The table lists the elastic constant C44, lattice parameter a and elastic constant C13 of 12 crystals of space group R-3 that contain selenium. All values were calculated with PET-OMAD-S in UPET 0.3.1.

```
crystal,C44 (GPa),a (Å),C13 (GPa)
LiBi6Se8,9.79,8.880,28
Sb3Se8,25.68,9.803,28
Li2NbSbSe6,22.93,6.490,37
Li2TaNbSe6,41.72,6.427,38
MgSiSe3,26.50,6.365,39
MgGeSe3,18.63,6.530,40
AlInSe3,18.32,6.625,45
MgTiSe3,27.39,6.474,46
LiW6Se8,40.30,9.571,47
Mo6SbSe8,41.22,9.429,48
La2ZnNiSe6,15.12,7.345,52
Mg6WSeO12,79.51,8.509,92
```

Among these crystals, the lattice parameter a of Sb3Se8 is largest, at 9.803 Å. The lattice parameter a of MgSiSe3 is smallest, at 6.365 Å. The lattice parameter a does not follow the elastic constant C13 in any clear way in these data.